This table collects 9 crystals of two elements together with their maximum zone-centre phonon frequency without LO shift, maximum atomic spin moment and volume per atom. The values come from calculations with PBE, run in VASP.

| crystal | structure | max. phonon at Γ, no LO shift (cm⁻¹) | max. spin moment of an atom (μB) | volume per atom (Å³) |
|---|---|---|---|---|
| MnB2 | P6/mmm | 873.23 | 1.8 | 7.54 |
| GaFe3 | Fm-3m | 273.51 | 2.4 | 11.93 |
| NiAg | WC type | 221.57 | 0.2 | 14.39 |
| Gd2O3 | P-3m1 | 453.54 | 6.8 | 14.47 |
| CoSe | NiAs type | 229.40 | 0.8 | 14.84 |
| Cu2Ru | antifluorite | 214.28 | 1.4 | 15.82 |
| TiAl | WC type | 336.42 | 0.0 | 16.68 |
| NdSe | rock salt | 164.67 | 3.2 | 27.45 |
| Ce3Sn | Cu3Au type | 125.73 | 0.8 | 27.65 |

Of all the crystals in the table, MnB2 has the highest maximum zone-centre phonon frequency without LO shift, 873.23 cm⁻¹, and Ce3Sn has the lowest, 125.73 cm⁻¹. The volume per atom and the maximum zone-centre phonon frequency without LO shift tend to move in opposite directions: where the volume per atom is larger, the maximum zone-centre phonon frequency without LO shift is mostly lower. Here is one case that does not fit: the volume per atom is 16.68 Å³ for TiAl and 14.39 Å³ for NiAg, while the maximum zone-centre phonon frequency without LO shift is 336.42 cm⁻¹ for TiAl and 221.57 cm⁻¹ for NiAg, so TiAl has the higher maximum zone-centre phonon frequency without LO shift of the two.